Net spin moment per atom outside the frozen 4f shells, volume per atom and formation energy of crystals that contain manganese

Here are calculated values for 10 crystals that contain manganese, covering net spin moment per atom outside the frozen 4f shells, volume per atom and formation energy, obtained with PBE using VASP.

\begin{tabular}{lrrrr}
\hline
crystal & structure & net moment per atom, without frozen 4f (μB) & volume per atom (Å³) & formation energy (eV/atom) \\
\hline
TmMnB3C & Pbam & 0.00 & 9.0 & -0.471 \\
Dy4MnSe7 & Cm & 0.00 & 25.1 & -1.877 \\
Nd2MnIr3Si4 & P-4m2 & 0.00 & 17.1 & -0.933 \\
Dy18MnFe2Bi6 & Amm2 & 0.04 & 28.2 & -0.421 \\
Nd6MnSi2S14 & P3 & 0.22 & 22.5 & -1.916 \\
Nd6MgMnCo & Immm & 0.25 & 28.6 & 0.016 \\
Nd7Mn4InSi12 & P4/m & 0.30 & 19.6 & -0.521 \\
TmMn4B4 & P4\_2/n & 0.50 & 10.6 & -0.452 \\
Er4Mn13B4 & Cmmm & 1.04 & 14.8 & 0.096 \\
TbMn6Pb6 & P6/mmm & 1.47 & 21.0 & 0.231 \\
\hline
\end{tabular}

There is a general tendency for the net spin moment per atom outside the frozen 4f shells to be larger where the formation energy is higher, with some exceptions. One pair that goes against the trend is TmMnB3C and Nd6MnSi2S14. The formation energy is -0.471 eV/atom for TmMnB3C and -1.916 eV/atom for Nd6MnSi2S14, while the net spin moment per atom outside the frozen 4f shells is 0.00 μB and 0.22 μB, so the net spin moment per atom outside the frozen 4f shells of TmMnB3C is smaller despite its higher formation energy. Dy18MnFe2Bi6 and Nd7Mn4InSi12 also go against the trend: Dy18MnFe2Bi6 has the higher formation energy (-0.421 eV/atom against -0.521 eV/atom), yet its net spin moment per atom outside the frozen 4f shells is smaller, at 0.04 μB compared with 0.30 μB for Nd7Mn4InSi12.